Elastic constant C33 and elastic constant C13 of crystals that contain tantalum

For 8 crystals that contain tantalum we have calculated the elastic constant C33 and elastic constant C13 with PET-OMAD-S, using UPET 0.3.1, and the results are collected in the following table. The mean atomic mass needs no calculation of this kind, since the formula determines it.

```
crystal     structure  C33 (GPa)  C13 (GPa)  mean atomic mass (u)
Ba2TaInO6      P4/mmm      223.6         79                  66.6
TiTaAl5Mo      P4/mmm      185.2         84                  57.5
TaPdGe         P4/nmm      324.0        109                 120.0
TaNb5As6        P-6m2      321.6        136                  91.3
TaVN2            P31m      642.8        140                  65.0
ZrTaN2            P-6      555.8        140                  75.0
Ta2NbV3C6         P-6      572.4        145                  56.6
ZrTa3Nb4N8       P3m1      513.0        183                  69.9
```

A higher elastic constant C13 mostly goes together with a higher elastic constant C33 in this table, although some crystals depart from this. The tendency does not hold for ZrTa3Nb4N8 and TaVN2. Here the crystal with the higher elastic constant C13, ZrTa3Nb4N8 (183 GPa against 140 GPa), has the lower elastic constant C33: 513.0 GPa against 642.8 GPa. If we separate the 3 crystals that contain niobium from the rest, the mean elastic constant C13 is 155 GPa in the first group and 110 GPa in the second. The highest elastic constant C13 in the table belongs to ZrTa3Nb4N8 (183 GPa), the lowest to Ba2TaInO6 (79 GPa).